### Films that contain aluminium: minimum direct gap and ionisation energy

Below are calculated minimum direct gap and ionisation energy for 7 films that contain aluminium. Method: PBEsol, program: VASP.

\begin{tabular}{lrrrr}
\hline
crystal & crystal structure & film & minimum direct gap (eV) & ionisation energy (eV) \\
\hline
AlGa2N3(110) & – & 10 Å, Al at the surface & 1.9 & 5.586 \\
Al2PN(11-20) & R3m & 8.6 Å & 0.9 & 4.988 \\
AlGaInP3(110) & C222\_1 & 5.3 Å & 1.1 & 4.543 \\
Sc4AlInN6(010) & C2/m & 14.1 Å & 0.5 & 3.463 \\
CaAlCuSb2(11-20) & P3m1 & 4.4 Å & 1.4 & 4.575 \\
AlSb(110) & – & 9 Å, Sb at the surface & 1.1 & 4.871 \\
ScAlO3(001) & Pnma & 7.4 Å & 3.7 & 6.526 \\
\hline
\end{tabular}

Ionisation energy and minimum direct gap tend to move together here. The crystals with a higher ionisation energy mostly show a larger minimum direct gap. Al2PN(11-20) and CaAlCuSb2(11-20) go against this. Al2PN(11-20) has the higher ionisation energy of the two (4.988 eV against 4.575 eV), yet its minimum direct gap is smaller: 0.9 eV against 1.4 eV. The highest ionisation energy belongs to ScAlO3(001) (6.526 eV), the lowest to Sc4AlInN6(010) (3.463 eV).